The ionisation energy, electron affinity and band gap of 11 films that contain boron were calculated with PBE. The program was CP2K. The results are in the table. All structures were first relaxed. This was done with PBEsol.

```
crystal         crystal structure    film  ionisation energy (eV)  electron affinity (eV)  band gap (eV)
InBAsN(11-20)                 R3m   3.5 Å                    5.07                     3.3            1.7
AlGaB2N4(010)                  Cm   4.2 Å                    5.46                     3.9            1.5
BN(11-20)                wurtzite   5.1 Å                    6.57                     2.6            3.9
Al2B3N5(100)                   C2   6.3 Å                    5.77                     2.5            3.3
Al2BAs3(11-20)               P3m1   9.5 Å                    5.00                     4.4            0.6
InBP2(11-20)                  R3m   3.6 Å                    5.47                     4.2            1.2
InBAs2(11-20)                P3m1   7.5 Å                    4.55                     4.1            0.5
AlBN2(010)                     Cm   6.7 Å                    4.81                     2.7            2.1
LiGeBO4(100)                  I-4   6.8 Å                    5.88                     3.4            2.5
NbBO4(110)               I4_1/amd   4.4 Å                    7.89                     5.4            2.4
AlBP2(11-20)                 P3m1  13.9 Å                    4.68                     4.2            0.5
```

The band gap and the ionisation energy mostly rise together. A crystal with a larger band gap usually has a higher ionisation energy. The trend has exceptions. One is AlBN2(010). Its band gap is 2.1 eV, above the 1.2 eV of InBP2(11-20). But its ionisation energy, 4.81 eV, is lower than the 5.47 eV of InBP2(11-20). On average, the band gap is 0.9 eV for the crystals that contain arsenic, of which there are 3. It is 2.2 eV for the rest.